### A comparison of crystals of space group C2/m that contain sulfur by shear modulus and Debye temperature

In the table I have put together the shear modulus and Debye temperature of 6 crystals of space group C2/m that contain sulfur. I calculated every value myself in UPET at the PET-OMat-S+D3(BJ) level. Calculations of this kind say nothing about whether all of these crystals can be made, and a few of them have only been described on paper.

| crystal | shear modulus (GPa) | elastic Debye temperature (K) |
|---|---|---|
| Sb4Te3S3 | 18.0 | 193.76 |
| Sb2TeSeS | 16.0 | 181.99 |
| Ag2BiPS4 | 22.5 | 236.26 |
| RbKLa2S4 | 23.2 | 266.51 |
| Ag2BiSbS4 | 22.8 | 224.69 |
| Ag2BiAsS4 | 23.9 | 236.32 |

There is a rough trend in the table. The crystals with a higher shear modulus usually also have a higher Debye temperature. I noticed at least one case that does not fit. With 22.8 GPa, the shear modulus of Ag2BiSbS4 is higher than the 22.5 GPa of Ag2BiPS4, but the Debye temperature of Ag2BiSbS4 is lower, at 224.69 K against 236.26 K. The crystals Ag2BiPS4 22.5 GPa, Ag2BiAsS4 23.9 GPa, Ag2BiSbS4 22.8 GPa differ only in one element, which moves down a group. Along this series the shear modulus does not change in one direction only. The mean shear modulus is 18.9 GPa among the 3 crystals that contain antimony and 23.2 GPa among those that do not. I found the highest shear modulus for Ag2BiAsS4, at 23.9 GPa, while the lowest belongs to Sb2TeSeS, at 16.0 GPa.